For each of 11 indium-doped crystals, change in volume per atom, substitution energy and distance to the site's neighbours are given. These were obtained with r2SCAN+D3(BJ), run in VASP.

```
crystal    crystal structure                      defect  change in volume (%)  substitution energy (eV)  mean distance to neighbours (Å)
Bi4Se3                  R-3m  In-doped, cell of 28 atoms                 -0.92                    -0.367                            2.855
Hf2SeS3                 P3m1  In-doped, cell of 24 atoms                 -0.73                     4.799                            2.614
Sn4Se5S3                  Cm  In-doped, cell of 24 atoms                 -0.25                     0.399                            2.690
TiSnS4                 P-3m1  In-doped, cell of 24 atoms                  0.79                     3.685                            2.592
HfTiSe2S2               P2/m  In-doped, cell of 24 atoms                  1.58                     3.268                            2.664
VWTe2S2                P-6m2  In-doped, cell of 24 atoms                  1.60                     2.600                            2.609
WMoTeSe3                P3m1  In-doped, cell of 24 atoms                  2.38                     3.540                            2.796
TaS2                    R-3m  In-doped, cell of 24 atoms                  2.95                     2.498                            2.555
PtSe2              CdI2 type  In-doped, cell of 27 atoms                  3.24                     0.179                            2.682
WMoS4                  P-6m2  In-doped, cell of 24 atoms                  3.36                     5.472                            2.537
TaW3S8                  Pmm2  In-doped, cell of 24 atoms                  4.04                     4.860                            2.555
```

A higher substitution energy mostly goes with a smaller distance to the site's neighbours here. Against this trend, the distance to the site's neighbours of In-doped Hf2SeS3 (2.614 Å) is larger than that of In-doped TaS2 (2.555 Å), even though the substitution energy of In-doped Hf2SeS3 (4.799 eV) is higher than that of In-doped TaS2 (2.498 eV). One more exception concerns In-doped WMoTeSe3 and In-doped VWTe2S2. The substitution energy is higher for In-doped WMoTeSe3 (3.540 eV) than for In-doped VWTe2S2 (2.600 eV), while the distance to the site's neighbours of In-doped WMoTeSe3 (2.796 Å) is larger than that of In-doped VWTe2S2 (2.609 Å). Averaged over the 8 crystals that contain sulfur, the distance to the site's neighbours is 2.602 Å. Over the remaining crystals it is 2.778 Å. The distance to the site's neighbours ranges from 2.537 Å for In-doped WMoS4 to 2.855 Å for In-doped Bi4Se3. Only neutral defects are treated, and their energies refer to atoms exchanged with the pure elements.